Calculated minimum direct gaps of crystals that contain oxygen

This page collects calculated minimum direct gaps for 9 crystals that contain oxygen. The calculations used GLLB-SC as implemented in GPAW 26.7.0. The geometries used here were relaxed with r2SCAN in a separate step. Only the mean atomic mass is not a calculated value. It is derived from the formula.

\begin{tabular}{lrrr}
\hline
crystal & structure & minimum direct gap (eV) & mean atomic mass (u) \\
\hline
BaSrHf2O6 & P4/mmm & 6.89 & 67.8 \\
Sr2HfO4 & I4/mmm & 6.82 & 59.7 \\
Li2W2O7 & P-1 & 5.79 & 44.9 \\
SnPbO3 & R-3 & 5.43 & 74.8 \\
TaNbO5 & Pmm2 & 4.81 & 50.6 \\
K3BrO & Pm-3m & 4.39 & 42.6 \\
TiSi3O8 & C2/m & 3.89 & 21.7 \\
Li4Nb4SO7 & Cm & 2.24 & 34.0 \\
Ag2CO3 & C2/m & 1.64 & 46.0 \\
\hline
\end{tabular}

Sorting by minimum direct gap roughly sorts by mean atomic mass too: a larger minimum direct gap mostly goes with a higher mean atomic mass. An exception appears with Sr2HfO4, whose minimum direct gap of 6.82 eV exceeds that of SnPbO3 (5.43 eV). Its mean atomic mass, 59.7 u, is nevertheless lower than that of SnPbO3, 74.8 u.